# Density and formation energy for crystals that contain silver

Calculated values of density and formation energy are reported here for 9 crystals that contain silver. They were obtained with ABINIT at the PBEsol level.

```
crystal         structure  density (g/cm³)  formation energy (eV/atom)
Ag2Pb        antifluorite              9.9                      0.3336
Ag2Te              P2_1/c              8.7                     −0.0287
Al2CuAg               R3m              6.3                     −0.0386
MgAgSn       half-Heusler              6.2                     −0.1975
GaAgTe2             I-42d              6.0                     −0.2169
Mg4Ag3PdSb4         P-43m              6.4                     −0.3591
Cu2AgCl3            I-4m2              4.6                     −0.4119
TiAg4S4             I-42m              5.3                     −0.4841
Cs2ScAgCl6         P4/mmm              3.7                     −1.8119
```

Ag2Pb shows the highest formation energy of all entries, 0.3336 eV/atom. At the other end of the range lies Cs2ScAgCl6, with −1.8119 eV/atom. There is a broad tendency for the density to increase with the formation energy: entries with a higher formation energy mostly show a higher density. MgAgSn and Mg4Ag3PdSb4 depart from this trend: MgAgSn has the higher formation energy (−0.1975 eV/atom against −0.3591 eV/atom), yet its density is lower (6.2 g/cm³ against 6.4 g/cm³).